For 10 crystals of space group P-6, the mean nearest-neighbour distance and elastic constant C11 were computed with PET-OMat-S in UPET, and the results appear in the table.

| crystal | mean nearest-neighbour distance (Å) | C11 (GPa) |
|---|---|---|
| Ca3Au3Sb2P | 2.83 | 76.74 |
| Ca3Ag3AsP2 | 2.79 | 113.71 |
| Sc6SiSnB | 2.70 | 124.29 |
| Ni3Pd3Si2Ge | 2.39 | 244.36 |
| Pt6Si2Ge | 2.46 | 251.39 |
| Mn3Co3AsP2 | 2.30 | 271.46 |
| NbMoN2 | 2.07 | 417.09 |
| HfNbN2 | 2.14 | 419.47 |
| HfWN2 | 2.08 | 455.40 |
| Ta2MoN3 | 2.07 | 471.27 |

The elastic constant C11 ranged from 76.74 GPa for Ca3Au3Sb2P to 471.27 GPa for Ta2MoN3. Crystals with a larger mean nearest-neighbour distance mostly had a lower elastic constant C11.

A counterexample came from HfWN2 and NbMoN2: with 2.08 Å the mean nearest-neighbour distance of HfWN2 was larger than the 2.07 Å of NbMoN2, but its elastic constant C11 of 455.40 GPa was higher than 417.09 GPa. For the 4 crystals that contain nitrogen, the average elastic constant C11 was 440.81 GPa. The remaining crystals averaged 180.32 GPa.